**A table of computed formation energy and mean nearest-neighbour distance for crystals that contain hafnium**

We calculated the formation energy and mean nearest-neighbour distance of 13 crystals that contain hafnium with SevenNet-l3i5. The runs were done in SevenNet. The table below collects the results. We list the mean atomic mass for reference. It derives from the formula, not from the calculations.

```
crystal           mean atomic mass (u)  formation energy (eV/atom)  mean nearest-neighbour distance (Å)
Hf4TeS3O20 (Pm)                   44.9                     −2.1702                               1.6683
HfSi2SnO8 (P-4)                   40.1                     −2.5440                               1.6879
Hf4Te3SO20 (Pm)                   51.7                     −1.9775                               1.7964
HfTiSn2O6 (Amm2)                  56.0                     −2.3920                               1.9841
MgHfZn3O6 (R3m)                   45.0                     −2.1572                               2.0232
ZrHf2TiO8 (C2/m)                  52.0                     −3.3284                               2.0312
HfSnO4 (P2/c)                     60.2                     −2.5773                               2.0641
HfV2N3 (P-3m1)                    53.7                     −1.3180                               2.0972
HfPbO3 (P4mm)                     86.7                     −2.5692                               2.1554
Hf2AlB2 (Cmmm)                    81.1                     −0.7651                               2.2416
Hf2CN (P-6m2)                     95.7                     −1.2812                               2.2881
Sr2ZrHfN4 (C2/m)                  62.6                     −1.3792                               2.3593
ZrHf2TiSe8 (I-4)                  94.0                     −1.0305                               2.6163
```

A larger mean nearest-neighbour distance usually goes with a higher mean atomic mass in this set. The trend does not hold for ZrHf2TiO8 and HfTiSn2O6. ZrHf2TiO8 has a mean nearest-neighbour distance of 2.0312 Å, which is larger than the 1.9841 Å of HfTiSn2O6. Its mean atomic mass of 52.0 u is still lower than the 56.0 u of HfTiSn2O6.

The comparison of Sr2ZrHfN4 with HfPbO3 gives another counterexample. For Sr2ZrHfN4, the mean nearest-neighbour distance is 2.3593 Å, and for HfPbO3, it is 2.1554 Å. Despite the larger mean nearest-neighbour distance, Sr2ZrHfN4 has a mean atomic mass of 62.6 u, which is lower than the 86.7 u of HfPbO3. ZrHf2TiSe8 has the largest mean nearest-neighbour distance in the table, at 2.6163 Å. Hf4TeS3O20 has the smallest, at 1.6683 Å.